For 10 crystals that contain magnesium, the volume per atom and density were calculated with PBE using the unnamed code, and the results are collected below.

```
crystal,volume per atom (Å³),density (g/cm³)
MgRe (zinc blende),26.7,6.54
MgCd2Se3 (P6/mmm),22.4,5.99
MgSnO2 (P-3m1),13.0,5.57
MgCdSe2 (R-3m),22.3,5.48
MgPtS3 (Immm),20.4,5.14
Mg2MoH (P-3m1),14.4,4.21
Mg5Te2 (P3m1),26.2,3.41
Mg6NbSi (Amm2),20.0,2.77
Mg3GeN (P6/mmm),22.9,2.31
Mg2Be (rutile),20.8,1.54
```

Values of volume per atom range from 13.0 Å³ for MgSnO2 to 26.7 Å³ for MgRe. Knowing the density of a crystal here says little about its volume per atom. Density follows from two quantities: the mean atomic mass and the volume per atom. Their ratio, in u per Å³, becomes g/cm³ when multiplied by 1.6605. MgSnO2 and MgCdSe2 have nearly the same density, 5.57 g/cm³ and 5.48 g/cm³, but their volume per atom differs clearly, 13.0 Å³ against 22.3 Å³.